**Density, formation energy and mean nearest-neighbour distance in crystals that contain gallium, calculated values**

SevenNet-l3i5 calculations in SevenNet 0.13.0 supply the density, formation energy and mean nearest-neighbour distance for the 9 crystals that contain gallium of this table. No calculation is needed for the mean atomic mass, which the formula fixes.

```
crystal      structure  density (g/cm³)  formation energy (eV/atom)  mean nearest-neighbour distance (Å)  mean atomic mass (u)
Sc3GaN4          P-6m2            4.152                       -1.40                                2.114                 32.58
Ga2PN              R3m            4.705                       -0.17                                2.080                 46.11
AlGa4InP6         P3m1            3.858                       -0.40                                2.403                 50.54
Ga8As3P5            Pm            4.457                       -0.38                                2.397                 58.59
Ga2Ni3Sn2           Cm            7.984                       -0.28                                2.500                 78.99
Al3GaSb4         P-43m            4.396                       -0.16                                2.685                 79.71
BaZn2Ga2        P4/nmm            5.970                       -0.36                                2.813                 81.51
AlGa2In2Sb5       Imm2            5.147                       -0.13                                2.727                100.49
GaInSb2           P3m1            5.347                       -0.11                                2.747                107.02
```

The mean nearest-neighbour distance ranges from 2.080 Å for Ga2PN to 2.813 Å for BaZn2Ga2. A larger mean nearest-neighbour distance mostly goes with a higher mean atomic mass. Compared with Ga2PN, Sc3GaN4 has the larger mean nearest-neighbour distance (2.114 Å against 2.080 Å) and still the lower mean atomic mass (32.58 u against 46.11 u).